# Crystals that contain tin and their calculated volume per atom and maximum zone-centre phonon frequency without LO shift

For 16 crystals that contain tin we calculated the volume per atom and maximum zone-centre phonon frequency without LO shift with MACE-MPA-0 in MACE, and the table collects the results. The column with the mean atomic mass needs no calculation at all. You can read it off the formula.

\begin{tabular}{lrrrr}
\hline
crystal & structure & volume per atom (Å³) & max. phonon at Γ, no LO shift (cm⁻¹) & mean atomic mass (u) \\
\hline
InSnTe2 & P4/mmm & 32.1 & 80.6 & 122.18 \\
AgSn8Sb & C222 & 28.0 & 123.3 & 117.93 \\
MgSn3 & Cu3Au type & 26.0 & 141.2 & 95.11 \\
NiAuSn & I4/mmm & 17.8 & 162.4 & 124.79 \\
Ni3Au3Sn2 & P-6m2 & 16.6 & 177.9 & 125.55 \\
CoNiSn2 & P6/mmm & 17.1 & 253.5 & 88.76 \\
Al3Sn & Pm-3n & 20.0 & 308.3 & 49.91 \\
Si3GeSn2 & P3m1 & 25.6 & 378.9 & 65.72 \\
Ba2SnPbO6 & C2/m & 15.5 & 637.7 & 69.66 \\
MgCdSn2O6 & Pmn2\_1 & 11.9 & 694.2 & 47.01 \\
TaInSn2O6 & P4/mmm & 14.1 & 714.5 & 62.92 \\
HfGe2SnO8 & Cm & 12.5 & 733.6 & 47.54 \\
KLaRuSnO6 & F-43m & 13.2 & 762.9 & 49.38 \\
HfGe2SnO6 & P4/mmm & 13.6 & 805.4 & 53.85 \\
Ge2SnO6 & C222 & 18.7 & 905.9 & 40.00 \\
TiSn2C3 & P3m1 & 14.6 & 969.3 & 53.55 \\
\hline
\end{tabular}

As a rough pattern, crystals with a higher maximum zone-centre phonon frequency without LO shift tend to have a smaller volume per atom, though not every pair follows it. Not every pair fits. For Ge2SnO6 the maximum zone-centre phonon frequency without LO shift is 905.9 cm⁻¹ and for MgCdSn2O6 it is 694.2 cm⁻¹, so Ge2SnO6 is ahead there. Its volume per atom, however, is larger: 18.7 Å³ for Ge2SnO6, 11.9 Å³ for MgCdSn2O6. The 7 crystals that contain oxygen have a mean volume per atom of 14.2 Å³. For the rest, the mean is 22.0 Å³.